The volume per atom and density shown in the table for 7 crystals that contain nitrogen are not measured but computed, using MACE-MPA-0 as implemented in MACE 0.3.16. Unlike the other columns, the mean atomic mass is not computed from the calculations. It is fixed by the formula alone.

| crystal | structure | volume per atom (Å³) | mean atomic mass (u) | density (g/cm³) |
|---|---|---|---|---|
| GaAlN2 | Pna2_1 | 11.181 | 31 | 4.63 |
| Ga4AsP2N | Pm | 18.943 | 54 | 4.71 |
| TaNb3N4 | Pmmm | 11.132 | 64 | 9.62 |
| HfTi3N4 | Cmmm | 10.156 | 47 | 7.73 |
| Cs2LiIrC6N6 | Fm-3m | 19.793 | 39 | 3.26 |
| Ti4CN | C2/m | 13.076 | 36 | 4.60 |
| GaInN2 | Pmn2_1 | 13.728 | 53 | 6.43 |

Of all the crystals in the table, Cs2LiIrC6N6 has the largest volume per atom, at 19.793 Å³, whereas HfTi3N4 has the smallest volume per atom, at 10.156 Å³. Crystals with a larger volume per atom tend to have a lower density, although this is a tendency rather than a strict rule. Compare Ga4AsP2N with Ti4CN: Ga4AsP2N has the larger volume per atom, 18.943 Å³ against 13.076 Å³, while its density of 4.71 g/cm³ is higher than the 4.60 g/cm³ of Ti4CN. To obtain the density, one divides the mean atomic mass by the volume per atom. If the mass is given in u and the volume in Å³, the result is converted to g/cm³ by multiplying by 1.6605. Although GaAlN2 and TaNb3N4 hardly differ in volume per atom (11.181 Å³ and 11.132 Å³), they are clearly apart in density, the values being 4.63 g/cm³ for GaAlN2 and 9.62 g/cm³ for TaNb3N4.